For 15 crystals of three elements, I give the density of states near the Fermi level and mean nearest-neighbour distance below. These are calculated values, obtained with SG4 as implemented in VASP.

```json
[
  {"crystal": "TaAl2Cu", "structure": "P4/mmm", "DOS within 0.2 eV of the Fermi level (states/eV per atom)": 0.3, "mean nearest-neighbour distance (Å)": 2.726},
  {"crystal": "Cu2SnS3", "structure": "Imm2", "DOS within 0.2 eV of the Fermi level (states/eV per atom)": 0.1, "mean nearest-neighbour distance (Å)": 2.293},
  {"crystal": "In2Ni2Au", "structure": "P3m1", "DOS within 0.2 eV of the Fermi level (states/eV per atom)": 0.5, "mean nearest-neighbour distance (Å)": 2.561},
  {"crystal": "BiSbSe3", "structure": "C2/m", "DOS within 0.2 eV of the Fermi level (states/eV per atom)": 0.1, "mean nearest-neighbour distance (Å)": 2.694},
  {"crystal": "AlCuSe2", "structure": "Pmn2_1", "DOS within 0.2 eV of the Fermi level (states/eV per atom)": 0.0, "mean nearest-neighbour distance (Å)": 2.351},
  {"crystal": "CoPtO2", "structure": "R-3m", "DOS within 0.2 eV of the Fermi level (states/eV per atom)": 0.2, "mean nearest-neighbour distance (Å)": 1.912},
  {"crystal": "Ti3Rh2Mo", "structure": "P4/mmm", "DOS within 0.2 eV of the Fermi level (states/eV per atom)": 0.7, "mean nearest-neighbour distance (Å)": 2.650},
  {"crystal": "NbGaO2", "structure": "R-3m", "DOS within 0.2 eV of the Fermi level (states/eV per atom)": 0.4, "mean nearest-neighbour distance (Å)": 2.119},
  {"crystal": "Cu2SnTe3", "structure": "Imm2", "DOS within 0.2 eV of the Fermi level (states/eV per atom)": 0.1, "mean nearest-neighbour distance (Å)": 2.581},
  {"crystal": "CuSiP2", "structure": "I-42d", "DOS within 0.2 eV of the Fermi level (states/eV per atom)": 0.5, "mean nearest-neighbour distance (Å)": 2.239},
  {"crystal": "NbRhIr2", "structure": "P4/mmm", "DOS within 0.2 eV of the Fermi level (states/eV per atom)": 0.4, "mean nearest-neighbour distance (Å)": 2.733},
  {"crystal": "TaGaO2", "structure": "R-3m", "DOS within 0.2 eV of the Fermi level (states/eV per atom)": 0.3, "mean nearest-neighbour distance (Å)": 2.138},
  {"crystal": "NbRuGe", "structure": "P-6m2", "DOS within 0.2 eV of the Fermi level (states/eV per atom)": 0.5, "mean nearest-neighbour distance (Å)": 2.585},
  {"crystal": "Ti3Ni2Mo", "structure": "P4/mmm", "DOS within 0.2 eV of the Fermi level (states/eV per atom)": 1.2, "mean nearest-neighbour distance (Å)": 2.607},
  {"crystal": "VGaO2", "structure": "R-3m", "DOS within 0.2 eV of the Fermi level (states/eV per atom)": 0.6, "mean nearest-neighbour distance (Å)": 2.001}
]
```

For density of states near the Fermi level, the range runs from 0.0 states/eV per atom for AlCuSe2 up to 1.2 states/eV per atom for Ti3Ni2Mo. There is no evident trend connecting the mean nearest-neighbour distance with the density of states near the Fermi level in these data. The mean nearest-neighbour distance hardly differs between Cu2SnTe3 (2.581 Å) and Ti3Ni2Mo (2.607 Å), while the density of states near the Fermi level does, at 0.1 states/eV per atom against 1.2 states/eV per atom. I see a steady fall of the density of states near the Fermi level in the series VGaO2 0.6 states/eV per atom, NbGaO2 0.4 states/eV per atom, TaGaO2 0.3 states/eV per atom, where one element moves down its group. The crystals that contain copper, 5 in number, average 0.2 states/eV per atom in density of states near the Fermi level, while the rest average 0.5 states/eV per atom.